# Calculated densities of states near the Fermi level of crystals of space group Fm-3m that contain oxygen

We calculate the densities of states near the Fermi level of 8 crystals of space group Fm-3m that contain oxygen with PBEsol, using CP2K, and collect the results in the table below. All crystal structures are relaxed beforehand with r2SCAN. The calculations do not produce the mean atomic mass, which follows from the chemical formula.

| crystal | DOS within 0.2 eV of the Fermi level (states/eV per atom) | mean atomic mass (u) |
|---|---|---|
| K2ZrRuO6 | 0.480 | 36.6 |
| K2NbRuO6 | 0.517 | 36.8 |
| NaNb2BiO6 | 0.329 | 51.4 |
| Ba2CoMoO6 | 0.448 | 52.6 |
| Sr2PdWO6 | 0.306 | 56.1 |
| Ba2AlOsO6 | 0.214 | 58.8 |
| Ba2HfRuO6 | 0.277 | 65.0 |
| HfNbPb2O6 | 0.404 | 78.2 |

K2NbRuO6 has the highest density of states near the Fermi level in the table (0.517 states/eV per atom), and Ba2AlOsO6 has the lowest density of states near the Fermi level (0.214 states/eV per atom). The density of states near the Fermi level and the mean atomic mass run in opposite directions, with a higher density of states near the Fermi level generally going with a lower mean atomic mass.

Compared with Sr2PdWO6, HfNbPb2O6 has a higher density of states near the Fermi level (0.404 states/eV per atom against 0.306 states/eV per atom) but a higher mean atomic mass (78.2 u against 56.1 u), contrary to the trend. Separating the 3 crystals that contain barium from the rest gives mean values of density of states near the Fermi level of 0.313 states/eV per atom and 0.407 states/eV per atom, respectively.